Listed here are 11 germanium vacancies together with their outward shift of the neighbours and maximum shift of a host atom. All values were obtained from PBEsol calculations carried out in VASP.

```
crystal     crystal structure                                                defect  mean outward shift of neighbours (Å)  max. shift of a host atom (Å)
Si2GeC                    R3m            Ge vacancy (site 2 of 2), cell of 31 atoms                                 -0.51                            0.6
Ge3Sn3N8                  P-6                          Ge vacancy, cell of 27 atoms                                  0.50                            1.1
Si3GeO8                  P2/m                          Ge vacancy, cell of 47 atoms                                  0.04                            0.2
SiGe5N8                    Pm            Ge vacancy (site 3 of 5), cell of 27 atoms                                  0.02                            0.2
Si7Ge8Sn                   Pm            Ge vacancy (site 5 of 8), cell of 31 atoms                                 -0.61                            2.1
SiGe2Sn3N8                 Pm            Ge vacancy (site 2 of 2), cell of 27 atoms                                  0.13                            0.4
Pt4SiGe                  C2/m                          Ge vacancy, cell of 23 atoms                                 -0.09                            0.1
Fe3Ge              Cu3Au type                          Ge vacancy, cell of 31 atoms                                 -0.05                            0.1
BaSrGe2O6              P4/mmm                          Ge vacancy, cell of 39 atoms                                  0.20                            0.3
SiGe3Sn2                 P3m1  Ge vacancy (next to 1 Ge and 3 Si), cell of 23 atoms                                 -0.59                            2.1
GeSnTe2                P4/mmm                          Ge vacancy, cell of 31 atoms                                  0.08                            0.1
```

No clear relation between the maximum shift of a host atom and the outward shift of the neighbours is apparent in this table. Taken as a group, the 5 crystals that contain tin average 1.2 Å in maximum shift of a host atom. The others average 0.2 Å.